# Crystals of space group Pnma, computed density and volume per atom

Calculations with PET-OMAD-S+D3(BJ) in UPET gave density and volume per atom for 8 crystals of space group Pnma. The results are listed below. No calculation is needed for the mean atomic mass. The formula gives it.

```
crystal,density (g/cm³),mean atomic mass (u),volume per atom (Å³)
GaHO2,5.3,25.7,8.0
H4CSN2,1.5,9.5,10.2
Li3VO4,2.7,17.0,10.3
YHO2,4.4,30.5,11.5
BiClO,7.9,86.8,18.3
BaZn2As2,6.4,83.6,21.5
BaCl2,4.2,69.4,27.2
CsPbBr3,5.6,116.0,34.3
```

A larger volume per atom mostly goes with a higher mean atomic mass. Compare BaCl2 and BiClO. For BaCl2, the volume per atom is 27.2 Å³, for BiClO it is 18.3 Å³. So the volume per atom of BaCl2 is larger. But the mean atomic mass of BaCl2, 69.4 u, is lower than that of BiClO, 86.8 u. The mean volume per atom is 9.9 Å³ for the 3 crystals that contain hydrogen. It is 22.3 Å³ for the rest.